Calculated gap between filled and empty levels and maximum atomic spin moment of point defects in crystals that contain chlorine

Calculations with r2SCAN+D3(BJ) in VASP gave the gap between filled and empty levels and maximum atomic spin moment of 12 point defects in crystals that contain chlorine, which are listed in the table.

\begin{tabular}{lrrrr}
\hline
crystal & crystal structure & defect & gap between filled and empty levels (eV) & max. spin moment of an atom (μB) \\
\hline
MgZnCl4 & P-4m2 & Al-doped, cell of 24 atoms & 0.01 & 0.273 \\
Zn3CdCl8 & R-3m & Cl vacancy (next to 1 Cd and 2 Zn), cell of 23 atoms & 0.38 & 0.306 \\
BiSCl & Pnma & 12.5\% Sb & 0.42 & 0.199 \\
BiClO & P4/nmm & Cl vacancy, cell of 23 atoms & 0.00 & 0.063 \\
TaI2Cl2 & Immm & Cu interstitial, cell of 31 atoms & 0.15 & 0.253 \\
CdCl2 & R-3m & Cl interstitial, cell of 49 atoms & 1.15 & 0.448 \\
Hg3Bi2S2Cl8 & C2/m & 16.7\% Pb & 0.28 & 0.192 \\
ZnCd2Cl6 & P-3m1 & 12.5\% Ga & 0.26 & 0.437 \\
BeCl2 & Ibam & 12.5\% Te & 1.18 & 0.492 \\
ZrI2Cl2 & P2/c & Se-doped, cell of 30 atoms & 0.72 & 0.360 \\
ScAlCl6 & R3 & Cl-on-Al antisite, cell of 32 atoms & 0.80 & 0.549 \\
Mg3ICl5 & P31m & Cl interstitial, cell of 28 atoms & 1.13 & 0.435 \\
\hline
\end{tabular}

Where the maximum atomic spin moment was larger, the gap between filled and empty levels was usually larger too. Al-doped MgZnCl4 and Hg3Bi2S2Cl8 with 16.7% Pb went against this tendency. Al-doped MgZnCl4 had the larger maximum atomic spin moment (0.273 μB against 0.192 μB), yet its gap between filled and empty levels (0.01 eV) was smaller than that of Hg3Bi2S2Cl8 with 16.7% Pb (0.28 eV). Across the table, the gap between filled and empty levels ranged from 0.00 eV for the Cl vacancy in BiClO to 1.18 eV for BeCl2 with 12.5% Te.